The table lists bulk modulus and mean nearest-neighbour distance for 13 crystals of space group I4/mcm, all calculated at the PBEsol level with VASP.

| crystal | bulk modulus (GPa) | mean nearest-neighbour distance (Å) |
|---|---|---|
| In2Ir | 115.70 | 2.78 |
| Hf2Ga | 128.22 | 2.76 |
| K3CdH5 | 17.16 | 2.23 |
| SrSe2 | 46.57 | 2.67 |
| KHCl2 | 15.64 | 1.98 |
| Al5Ru | 110.72 | 2.55 |
| Hf2Ge | 144.53 | 2.74 |
| In2Ni | 90.11 | 2.70 |
| KInSe2 | 23.22 | 2.82 |
| PdSi2 | 152.24 | 2.45 |
| NaGaTe2 | 25.99 | 2.83 |
| Al5Ni | 101.60 | 2.52 |
| AlPt3 | 250.45 | 2.62 |

Between KHCl2 (1.98 Å) and NaGaTe2 (2.83 Å) lies the whole spread of mean nearest-neighbour distance in this table. No clear relation between mean nearest-neighbour distance and bulk modulus shows up in this table.